# Density, formation energy and mean nearest-neighbour distance of crystals that contain iron

For 11 crystals that contain iron, we calculated the density, formation energy and mean nearest-neighbour distance with PET-OMat-S, running UPET 0.3.1. Here is what came out.

| crystal | structure | density (g/cm³) | formation energy (eV/atom) | mean nearest-neighbour distance (Å) |
|---|---|---|---|---|
| FeHgSb2 | P-3m1 | 9.33 | 0.15 | 2.69 |
| Zn2FeRu3Ge2 | I4mm | 9.64 | -0.05 | 2.56 |
| BaFe2As2 | I4/mmm | 6.58 | -0.53 | 2.56 |
| Zn4Fe3Cu | Im-3m | 8.06 | 0.08 | 2.55 |
| Fe4Co2NiPt | C2/m | 10.30 | -0.04 | 2.53 |
| Fe2Ni3Pd2Ir | Pmm2 | 11.25 | -0.01 | 2.53 |
| FeCo3 | P4/mmm | 8.70 | 0.02 | 2.47 |
| FeCo3 | Pmm2 | 9.01 | 0.03 | 2.47 |
| MnFeCoGe | F-43m | 8.72 | -0.20 | 2.47 |
| LuFe2B2 | I4/mmm | 9.22 | -0.47 | 2.23 |
| AlFe3AuB7 | Pm | 6.90 | -0.01 | 1.92 |

The formation energy is highest for FeHgSb2 and lowest for BaFe2As2, with values of 0.15 eV/atom and -0.53 eV/atom. The formation energy and the mean nearest-neighbour distance don't seem to be connected in any clear way here. Keep in mind that these results say nothing about whether every crystal here can actually be made. Some exist only on paper.